## Point defects in crystals that contain magnesium: calculated change in volume per atom and maximum gap near the Fermi level

For 6 point defects in crystals that contain magnesium, change in volume per atom and maximum gap near the Fermi level were computed using PBEsol+D3(BJ) in SIESTA 5.4.2, and the results are collected below.

```
crystal    crystal structure                                            defect  change in volume (%)  max. gap near the Fermi level (eV)
MgCl2                   R-3m  3.12% Se, +2% biaxial strain in the (0001) plane                  -0.1                               3.802
Mg4Te3Se               P-4m2                         P-doped, cell of 32 atoms                  -0.6                               2.084
MgZnO2                 P-4m2                        Al-doped, cell of 32 atoms                   0.0                               1.938
MgZnSn2O6                 R3                        Al-doped, cell of 40 atoms                  -0.2                               1.618
MgZn4O5                  R3m                                           6.67% N                   0.6                               0.985
Mg3P2                  Pn-3m                                          6.25% Se                   0.4                               0.753
```

Sorting by maximum gap near the Fermi level puts the crystals roughly, but not strictly, in order of falling change in volume per atom. Not every pair fits. MgCl2 with 3.12% Se has 3.802 eV for the maximum gap near the Fermi level and P-doped Mg4Te3Se has 2.084 eV, but the change in volume per atom of MgCl2 with 3.12% Se (-0.1 %) is larger than that of P-doped Mg4Te3Se (-0.6 %).